So far, 9 crystals of space group P3m1 have been calculated with WC in FLEUR, and their densities of states near the Fermi level are listed in the table. All structures come from an earlier relaxation with PBEsol. The column of mean atomic masses follows from each formula and needs no calculation.

| crystal | mean atomic mass (u) | DOS within 0.2 eV of the Fermi level (states/eV per atom) |
|---|---|---|
| Si4PbC5 | 38 | 0.04 |
| AlGaAsN | 46 | 0.10 |
| HgSnPbSe3 | 127 | 0.16 |
| AlAgTe2 | 98 | 0.18 |
| ZrHfCO | 74 | 0.24 |
| NbW2CN2 | 83 | 0.31 |
| HfMo2CN2 | 68 | 0.47 |
| InCuPd2 | 98 | 0.47 |
| NbAlMo | 72 | 0.55 |

The highest density of states near the Fermi level in the table belongs to NbAlMo, at 0.55 states/eV per atom, and the lowest to Si4PbC5, at 0.04 states/eV per atom. No clear connection between mean atomic mass and density of states near the Fermi level appears in these results.